The table lists maximum gap near the Fermi level and defect formation energy for 14 point defects in crystals that contain phosphorus, all calculated at the PBEsol level with Quantum ESPRESSO 7.5.

| crystal | crystal structure | defect | max. gap near the Fermi level (eV) | defect formation energy (eV) |
|---|---|---|---|---|
| AgP2 | P2_1/c | H interstitial, cell of 25 atoms | 0.240 | 1.23 |
| Ga2InAs2P | Imm2 | As-on-P antisite, cell of 30 atoms | 0.265 | 0.10 |
| Ga2AsP | R3m | Ga-on-P antisite (site 1 of 2), cell of 32 atoms | 0.306 | 2.11 |
| Ga4As3P | Cm | Ga vacancy (site 2 of 4), cell of 31 atoms | 0.469 | 3.10 |
| NaPdPSe4 | I4/mcm | P interstitial, cell of 29 atoms | 0.493 | 0.96 |
| In4SbP3 | P-43m | Sb vacancy, cell of 31 atoms | 0.498 | 2.15 |
| GaInP2 | P3m1 | Ga-on-In antisite, cell of 36 atoms | 0.642 | -0.48 |
| Al2GaBP3N | Amm2 | Ga vacancy, cell of 31 atoms | 0.787 | 3.06 |
| Ga4In2AsP5 | Pm | Ga-on-In antisite (next to 2 As and 2 P), cell of 24 atoms | 0.795 | -0.47 |
| AlGaInP3 | P3m1 | Al-on-Ga antisite (site 1 of 2), cell of 36 atoms | 0.847 | -0.37 |
| AlGa2P3 | Imm2 | H interstitial, cell of 31 atoms | 1.270 | 1.81 |
| Al3Ga2InP6 | Cm | In-on-Ga antisite (site 2 of 2), cell of 36 atoms | 1.362 | 0.51 |
| Al3Ga2P5 | Imm2 | Ga-on-Al antisite (site 1 of 2), cell of 30 atoms | 1.471 | 0.35 |
| CsSbP2O8 | P-3 | O vacancy (4-fold site), cell of 35 atoms | 2.585 | 3.87 |

Plotted against each other, maximum gap near the Fermi level and defect formation energy show no clear pattern for these crystals. The Ga vacancy in Al2GaBP3N and the Ga-on-In antisite in Ga4In2AsP5 have nearly the same maximum gap near the Fermi level (0.787 eV and 0.795 eV) but clearly different defect formation energies: 3.06 eV and -0.47 eV.

All defects here are neutral, and energies refer to atoms exchanged with the pure elements.